## Bulk modulus, transverse speed of sound and density of crystals of three elements

Table 1 lists the bulk modulus, transverse speed of sound and density of 10 crystals of three elements. I calculated all values with MACE-MPA-0 in MACE.

| crystal | bulk modulus (GPa) | transverse speed of sound (km/s) | density (g/cm³) |
|---|---|---|---|
| WMo2Si6 (C222) | 282.6 | 4.936 | 7.47 |
| CoNiB (Ima2) | 246.3 | 3.642 | 8.15 |
| V3InN4 (Pm-3m) | 221.3 | 3.100 | 6.56 |
| MnFe2Ni5 (C222) | 170.1 | 3.274 | 8.33 |
| V12GaSi3 (Fm-3) | 149.7 | 3.348 | 6.17 |
| GaB6As (C2) | 113.9 | 2.859 | 4.03 |
| HfNbO4 (Pmn2_1) | 87.5 | 1.871 | 4.52 |
| Si6SnPb (P-42m) | 64.8 | 2.520 | 4.20 |
| AlSb3P4 (Pmm2) | 44.2 | 2.029 | 4.69 |
| LiInTe2 (P3m1) | 20.8 | 1.440 | 4.64 |

I find the highest density for MnFe2Ni5 (8.33 g/cm³) and the lowest density for GaB6As (4.03 g/cm³). The density and the bulk modulus broadly go together in this table. A higher density usually comes with a higher bulk modulus. This does not hold for AlSb3P4 and GaB6As. Although AlSb3P4 has the higher density (4.69 g/cm³ against 4.03 g/cm³), its bulk modulus (44.2 GPa) is lower than that of GaB6As (113.9 GPa). I also find the opposite behaviour for MnFe2Ni5 and WMo2Si6, where the higher density belongs to MnFe2Ni5 (8.33 g/cm³, compared with 7.47 g/cm³ for WMo2Si6) but the bulk modulus of MnFe2Ni5, 170.1 GPa, is lower than the 282.6 GPa obtained for WMo2Si6.